The table collects calculated effective hole mass and minimum direct gap for 7 crystals of two elements. The method was WC, and the program GPAW. The crystal structures had been relaxed beforehand with another method, r2SCAN.

```
crystal     structure  hole mass (mₑ)  minimum direct gap (eV)
CaCl2          rutile             2.2                     5.20
Si3N4          P6_3/m             1.0                     4.42
CdP2           I4_122             0.5                     1.48
IrAs2          P2_1/c             0.5                     0.98
Be2C     antifluorite             0.3                     4.25
Si13Ge             Cm             0.2                     0.66
Si9Pb             I-4             0.2                     1.02
```

On the whole, the effective hole mass is larger where the minimum direct gap is larger, though the tendency is not without exceptions. An exception is Be2C: its minimum direct gap is larger than that of IrAs2 (4.25 eV against 0.98 eV), yet its effective hole mass is smaller (0.3 mₑ against 0.5 mₑ).